For 11 point defects in crystals that contain arsenic, the defect formation energy, maximum shift of a host atom and outward shift of the neighbours were calculated with r2SCAN in VASP 6.6.1 and collected in the table below.

| crystal | crystal structure | defect | defect formation energy (eV) | max. shift of a host atom (Å) | mean outward shift of neighbours (Å) |
|---|---|---|---|---|---|
| CaAgAs | P-62m | Ca vacancy, cell of 26 atoms | 3.966 | 0.11 | -0.040 |
| Al2Ga4As3P3 | P3m1 | Al-on-P antisite (site 3 of 3), cell of 36 atoms | 3.452 | 0.21 | 0.123 |
| Al4InAs2P3 | R3m | Al-on-As antisite (site 1 of 2), cell of 30 atoms | 4.224 | 0.15 | 0.093 |
| GaAlAs2 | Cm | Ga vacancy (site 1 of 2), cell of 31 atoms | 4.103 | 0.19 | -0.101 |
| Al2Ga6AsP7 | P3m1 | Al vacancy (next to 4 P), cell of 47 atoms | 5.530 | 0.12 | -0.106 |
| GaIn4As5 | R3m | Ga-on-In antisite (site 1 of 4), cell of 30 atoms | -0.056 | 0.16 | -0.139 |
| KSnAs | P6_3mc | K vacancy, cell of 23 atoms | 1.874 | 0.06 | -0.001 |
| Al3As2P | Imm2 | Al vacancy (next to 3 As and 1 P), cell of 29 atoms | 4.808 | 0.17 | -0.085 |
| Al5Ga3As8 | Cm | Al vacancy (site 2 of 4), cell of 31 atoms | 4.349 | 0.12 | -0.087 |
| Al2AsP | P-4m2 | As-on-P antisite, cell of 32 atoms | 0.220 | 0.06 | 0.061 |
| Ca3AsCl3 | Pm-3m | Cl-on-As antisite, cell of 28 atoms | 1.558 | 0.09 | 0.092 |

The Al-on-P antisite in Al2Ga4As3P3 came out with the largest outward shift of the neighbours (0.123 Å), while the Ga-on-In antisite in GaIn4As5 had the smallest (-0.139 Å). The defect formation energy and the outward shift of the neighbours showed no clear relation in this table. Averaged over the 5 crystals that contain gallium, the outward shift of the neighbours was -0.062 Å. For the remaining crystals the mean was 0.020 Å.

The defects were neutral, and their energies are for atoms exchanged with the pure elements.